**Computed minimum direct gap and ionisation energy for films that contain silicon**

For 17 films that contain silicon, the minimum direct gap and ionisation energy were calculated with HSE06@PBE, using GPAW 26.7.0, and are collected in the table. Before these calculations, the structures were relaxed with PBEsol.

\begin{tabular}{lrrrr}
\hline
crystal & crystal structure & film & minimum direct gap (eV) & ionisation energy (eV) \\
\hline
MgSiO3(100) & C2/m & 12.3 Å & 6.6 & 9.1 \\
SiO2(0001) & P3\_221 & 9.1 Å & 5.7 & 9.8 \\
Y2Si2O7(010) & P2\_1/c & 5.4 Å & 5.5 & 7.6 \\
Si2N2O(110) & Cmc2\_1 & 9.4 Å & 5.4 & 7.7 \\
ZrSiO4(100) & I-4m2 & 5.6 Å & 5.3 & 7.1 \\
SiGeO4(001) & C2 & 12.7 Å & 4.8 & 9.6 \\
ZnSiO3(100) & C2/m & 5.9 Å & 4.6 & 8.2 \\
SiC(10-10) & P6\_3mc & 5.3 Å, H-capped & 4.2 & 5.7 \\
Si3N4(0001) & – & 7 Å, N at the surface & 3.3 & 6.7 \\
MgSiN2(11-20) & R3m & 7.7 Å & 2.8 & 5.7 \\
ZnSiS3(010) & Cc & 5.6 Å & 2.8 & 7.1 \\
SiGe(11-20) & R-3m & 5.9 Å, H-capped & 2.1 & 5.1 \\
Mg2Si(111) & antifluorite & 14.6 Å & 1.8 & 3.5 \\
SiGe3(10-10) & P6\_3mc & 6.9 Å, H-capped & 1.7 & 4.9 \\
SiGe2Sn(110) & I-42d & 8.2 Å, H-capped & 1.7 & 4.9 \\
Si6As2N4O3(010) & – & 8 Å, As at the surface & 1.7 & 5.3 \\
Si4GeSn(010) & Imm2 & 8.0 Å, H-capped & 1.5 & 4.8 \\
\hline
\end{tabular}

Where the ionisation energy is higher, the minimum direct gap is usually larger too. One exception is given by SiGeO4(001) and Y2Si2O7(010), with values of ionisation energy of 9.6 eV and 7.6 eV and values of minimum direct gap of 4.8 eV and 5.5 eV. Here the crystal with the higher ionisation energy, SiGeO4(001), has the smaller minimum direct gap. A further exception is given by ZnSiS3(010) and SiC(10-10): the ionisation energy of ZnSiS3(010) is higher (7.1 eV against 5.7 eV), yet its minimum direct gap is smaller (2.8 eV against 4.2 eV). The mean minimum direct gap is 5.0 eV for the 8 crystals that contain oxygen and 2.4 eV for all others.